Crystals of three elements: minimum direct gaps

In this section I turn to 12 crystals of three elements. Their minimum direct gaps, as listed below, come from calculations with B3PW91 that I carried out in PySCF. The crystal structures used here had previously been relaxed with PBEsol. Unlike the other columns, the mean atomic mass requires no calculation of the kind described here, since it is fixed by the formula.

| crystal | structure | minimum direct gap (eV) | mean atomic mass (u) |
|---|---|---|---|
| Cd3HgSe4 | P3m1 | 1.2 | 107 |
| CdHgS2 | P6_3mc | 1.3 | 94 |
| Cd3HgS4 | P3m1 | 1.7 | 83 |
| KInSe2 | P-4m2 | 2.2 | 78 |
| SnPbO3 | cubic perovskite | 4.0 | 75 |
| KNa2Bi | Heusler | 1.0 | 74 |
| Al4Sb3As | P-43m | 2.1 | 69 |
| GaAlAs2 | P-4m2 | 2.2 | 62 |
| K2BaS2 | P-3m1 | 4.4 | 56 |
| TiSnS4 | I-4 | 2.6 | 49 |
| BaTiO3 | P4mm | 3.9 | 47 |
| Li2SiN2 | I4/mmm | 3.2 | 14 |

Looking down the table, I see that the crystals with a larger minimum direct gap mostly show a lower mean atomic mass. I note an exception in Cd3HgS4 and KNa2Bi. Although Cd3HgS4 has a larger minimum direct gap (1.7 eV) than KNa2Bi (1.0 eV), its mean atomic mass of 83 u is higher than the 74 u found for KNa2Bi. Likewise, SnPbO3 has a larger minimum direct gap than GaAlAs2, at 4.0 eV against 2.2 eV, while its mean atomic mass of 75 u is nonetheless higher than the value of 62 u for GaAlAs2. The mean minimum direct gap is 1.4 eV for the 3 crystals that contain cadmium and 2.8 eV for all the others.